The table lists the density and mean nearest-neighbour distance of 10 crystals that contain arsenic, all calculated with LDA in VASP.

| crystal | density (g/cm³) | mean nearest-neighbour distance (Å) |
|---|---|---|
| SrAs2O6 (P-31m) | 5.03 | 1.912 |
| Ga2SbAs (R3m) | 5.59 | 2.481 |
| Hg2AsI (R3m) | 7.82 | 2.650 |
| Ga5InAs3P3 (P3m1) | 4.99 | 2.386 |
| Mg5CdAs4 (P-42m) | 3.86 | 2.635 |
| Al5AsP4 (R3m) | 2.69 | 2.363 |
| CsSn4As3 (P4/mmm) | 5.70 | 2.979 |
| ZrHfAs3Se (P4mm) | 8.61 | 2.744 |
| Al2Ga2In4Sb5As3 (Pm) | 5.40 | 2.589 |
| Al2Ga4Sb3As3 (P3m1) | 5.09 | 2.494 |

No crystal in the table exceeds CsSn4As3 in mean nearest-neighbour distance (2.979 Å), and none falls below SrAs2O6 (1.912 Å). On the whole, the density is higher where the mean nearest-neighbour distance is larger. Mg5CdAs4 and Ga2SbAs do not fit the pattern. With 2.635 Å, Mg5CdAs4 has a larger mean nearest-neighbour distance than Ga2SbAs with 2.481 Å, yet the density of Mg5CdAs4 (3.86 g/cm³) is lower than that of Ga2SbAs (5.59 g/cm³). These results do not indicate which of the crystals can be prepared. Some of them have so far existed only on paper.